Calculated net spin moments per atom, crystals of three elements

This table holds net spin moments per atom of 18 crystals of three elements. None of it is measured. I calculated everything with LDA in Quantum ESPRESSO. The mean atomic mass is not a calculated result. It follows from the formula.

```
crystal   structure  net moment per atom (μB)  mean atomic mass (u)
LiFeF3       Cmc2_1                     0.000                  24.0
CoNiO2         Pmmm                     0.000                  37.4
TiNbO4        I-4m2                     0.000                  34.1
CdCuF4       P4/mmm                     0.000                  42.0
Cr2MoO9      P4/mmm                     0.048                  28.7
ScTiO3          R3c                     0.055                  28.2
Hf3VO8         Amm2                     0.083                  59.5
AlFe3C        Pm-3m                     0.238                  41.3
ZnNi2O4      spinel                     0.269                  35.3
TaVO4        Pmn2_1                     0.296                  49.3
CoCuAg         I4mm                     0.528                  76.8
MgMn2O4      spinel                     0.571                  28.3
YCrO3          R-3c                     0.600                  37.8
Sr3Fe2O6     I4/mmm                     0.661                  42.8
Mn3Cd2O8       C2/m                     0.692                  39.8
CrHO2          Cmcm                     0.750                  21.3
Mn2P2O7        C2/m                     0.909                  25.8
MnZnTe2         R3m                     1.197                  93.9
```

Sorting by mean atomic mass gives no clear order in the net spin moment per atom. 4 crystals contain manganese. Their net spin moment per atom averages 0.842 μB, against 0.252 μB for the remaining ones. Compare Cr2MoO9 and MgMn2O4: mean atomic mass 28.7 u and 28.3 u, nearly equal. Net spin moment per atom 0.048 μB and 0.571 μB, clearly apart.